Computed minimum direct gap and effective electron mass of crystals of three elements

For 11 crystals of three elements, the minimum direct gap and effective electron mass were computed with VASP using HSE06. The values are collected in the table below.

```
crystal     structure  minimum direct gap (eV)  electron mass (mₑ)
VTlF8            Amm2                      4.2                0.55
ZnBeTe2        Pmc2_1                      2.7                0.31
TaIrSn   half-Heusler                      2.4                0.29
MgCdS2           P3m1                      3.0                0.22
InAuS2           R-3m                      2.1                0.22
MgSiO3            R-3                      8.3                0.40
SrSnO3         I4/mcm                      3.5                0.29
Cd6SeS5         P-62m                      1.5                0.12
LiTaO3            R3c                      5.3                0.95
AlAgS2          I-42d                      3.2                0.24
GaAuS2           R-3m                      2.5                0.27
```

- A larger effective electron mass generally goes along with a larger minimum direct gap in this table.
- The tendency is not without exceptions. Thus TaIrSn has a larger effective electron mass than MgCdS2 (0.29 mₑ against 0.22 mₑ), yet its minimum direct gap is smaller: 2.4 eV compared with 3.0 eV.
- Of the crystals listed, 3 contain oxygen. Their mean effective electron mass is 0.55 mₑ, against 0.28 mₑ for the remainder.